# Crystals that contain molybdenum and their calculated band gaps

Listed here are 13 crystals that contain molybdenum together with their band gaps, which were computed with G0W0@PBEsol using VASP. The crystal structures used here had been relaxed beforehand with rev-vdW-DF2. The column of mean atomic masses is taken from the formulas and does not come from the calculations.

```
crystal	structure	band gap (eV)	mean atomic mass (u)
WMoTe4	P-6m2	1.012	131.7
WMoTe3Se	P3m1	0.986	123.6
MoTe2	P6_3/mmc	0.887	117.0
WMoTe2Se2	P3m1	1.038	115.5
Mo2Te3Se	P3m1	0.930	108.9
WMo3Te6S2	Pm	0.926	108.5
W3MoSe8	Pmm2	1.251	106.6
WMoSe4	P-6m2	1.296	99.3
Mo2TeSe3	P3m1	1.056	92.7
WMo3Te4S4	Pm	0.879	92.5
WMo3Te2S6	Pm	1.117	76.6
CrMoSe2S2	P3m1	0.686	61.7
MoO3	P2_1/m	3.198	36.0
```

The band gap is largest for MoO3, at 3.198 eV, and smallest for CrMoSe2S2, at 0.686 eV. The mean atomic mass and the band gap show no clear relation to each other in this table. The 9 crystals that contain tellurium have a mean band gap of 0.981 eV, while the remaining ones average 1.608 eV.